Computed density of states near the Fermi level, maximum atomic spin moment and change in volume per atom across point defects in crystals that contain iron

Calculations with rev-vdW-DF2 in VASP 6.6.1 gave the density of states near the Fermi level, maximum atomic spin moment and change in volume per atom shown here. The set covers 8 point defects in crystals that contain iron.

```
crystal   crystal structure                                                               defect  DOS within 0.4 eV of the Fermi level (states/eV per atom)  max. spin moment of an atom (μB)  change in volume (%)
FeI2                  P-3m1                                                               25% Ag                                                       1.04                             3.436                   3.2
FeCuSe2              P4/nmm                                                             12.5% Co                                                       0.88                             1.480                   0.2
FeTe                   Cmme  In-doped, −2.4% biaxial strain in the (001) plane, cell of 32 atoms                                                       0.87                             2.046                   1.7
FeBr2             CdI2 type                                                               25% Sb                                                       0.75                             3.278                   8.5
Fe2AsI                 P4mm                                                               25% Sn                                                       0.71                             2.275                   2.2
NbFeSe4               P-6m2                                           Co-doped, cell of 24 atoms                                                       0.69                             1.599                   0.0
Fe2AsCl                P4mm                                                              12.5% S                                                       0.59                             2.271                  −1.0
VFeN2Cl2              P-6m2                                                              12.5% S                                                       0.32                             3.391                   5.3
```

In most cases, where the maximum atomic spin moment is larger, the change in volume per atom is larger. Not all pairs follow the trend. FeI2 with 25% Ag has a larger maximum atomic spin moment than FeBr2 with 25% Sb (3.436 μB vs. 3.278 μB). Its change in volume per atom is smaller, though: 3.2 % vs. 8.5 %.